This brief collects calculated values of change in volume per atom and distance to the site's neighbours for 9 zinc-doped crystals. All calculations were done with HSEsol in the unnamed code.

| crystal | crystal structure | defect | change in volume (%) | mean distance to neighbours (Å) |
|---|---|---|---|---|
| CdP2 | Pna2_1 | Zn-doped, cell of 24 atoms | -1.9 | 2.43 |
| InNi | CsCl type | Zn-doped, cell of 32 atoms | -1.3 | 2.60 |
| TiAl3 | Cu3Au type | Zn-doped, cell of 32 atoms | -0.4 | 2.77 |
| Pt2Ge | P31m | Zn-doped, cell of 54 atoms | 0.0 | 2.57 |
| Al3Rh2Ru | P4/mmm | Zn-doped, cell of 24 atoms | 0.0 | 2.57 |
| ZrAl2Ga | I4/mmm | Zn-doped, cell of 36 atoms | 0.1 | 2.90 |
| Pt2Si | I4/mmm | Zn-doped, cell of 24 atoms | 0.4 | 2.68 |
| FeCo2Si | Heusler | Zn-doped, cell of 32 atoms | 1.3 | 2.47 |
| Cu2GeS3 | Imm2 | Zn-doped, cell of 30 atoms | 1.4 | 2.33 |

At 1.4 %, the change in volume per atom of Zn-doped Cu2GeS3 is the largest in the set. At the other end is Zn-doped CdP2, with -1.9 %. Knowing the distance to the site's neighbours of a crystal here says little about its change in volume per atom.